Calculated minimum direct gaps of crystals that contain antimony

For 17 crystals that contain antimony, the minimum direct gaps given here were calculated with PBEsol, using VASP. Relaxation of the crystal structures had been carried out beforehand with PBE. The mean atomic mass is included for reference. It is derived from the composition, not calculated.

| crystal | minimum direct gap (eV) | mean atomic mass (u) |
|---|---|---|
| AlGa2SbAs2 (Imm2) | 0.176 | 73 |
| InAlSb2 (P3m1) | 0.195 | 96 |
| GaAlSb2 (Cm) | 0.237 | 85 |
| Al2SbAs (R3m) | 0.344 | 63 |
| B2SbAs (P3m1) | 0.959 | 55 |
| Al3SbAs2 (I-4m2) | 1.020 | 59 |
| Sr4Sb2O (I4/mmm) | 1.058 | 87 |
| TaSn2SbO6 (I4/m) | 1.121 | 64 |
| Al12SbAs9P2 (Pm) | 1.181 | 49 |
| ScAlSb2 (R3m) | 1.197 | 79 |
| SbAsO4 (Pnna) | 1.834 | 43 |
| TaSbO5 (I4mm) | 1.880 | 55 |
| PbSb2O6 (P-31m) | 2.253 | 61 |
| Cs2AgSbCl6 (Fm-3m) | 2.275 | 71 |
| AlSbO4 (P3_121) | 2.620 | 35 |
| Mg4Sb2O9 (P-3c1) | 2.675 | 32 |
| KSbO3 (R-3) | 2.717 | 42 |

The minimum direct gap and the mean atomic mass tend to move in opposite directions: where the minimum direct gap is larger, the mean atomic mass is mostly lower. The tendency does not hold for Cs2AgSbCl6 and B2SbAs. With a minimum direct gap of 2.275 eV, Cs2AgSbCl6 exceeds B2SbAs (0.959 eV) in this respect, but its mean atomic mass of 71 u is higher than that of B2SbAs, which is 55 u.